Calculated density and minimum optical phonon frequency for crystals that contain sulfur

For 9 crystals that contain sulfur I computed the density and minimum optical phonon frequency using CHGNet 0.3.0+D3(BJ) as implemented in the chgnet package. The values are collected below.

```
crystal           density (g/cm³)  min. optical phonon at Γ (cm⁻¹)
HC5SIO (P2_1/c)              2.84                           -74.28
KYS2 (R-3m)                  3.16                            87.02
TiS3 (P2_1/m)                3.38                            43.95
Al4Te2SeS (P3m1)             3.89                            12.84
Cd2SeS (P-4m2)               5.18                            48.54
MoSeS (P-6m2)                6.19                            21.40
W3MoS8 (P-6m2)               7.07                            12.47
HgS (wurtzite)               7.41                            29.17
WSeS (P-3m1)                 8.72                            19.09
```

The minimum optical phonon frequency ranges from -74.28 cm⁻¹ for HC5SIO to 87.02 cm⁻¹ for KYS2. In this set the density does not follow the minimum optical phonon frequency in any clear way.

A negative value in this table of phonon frequencies stands for an imaginary frequency. I take that to mean the structure is not stable in this form.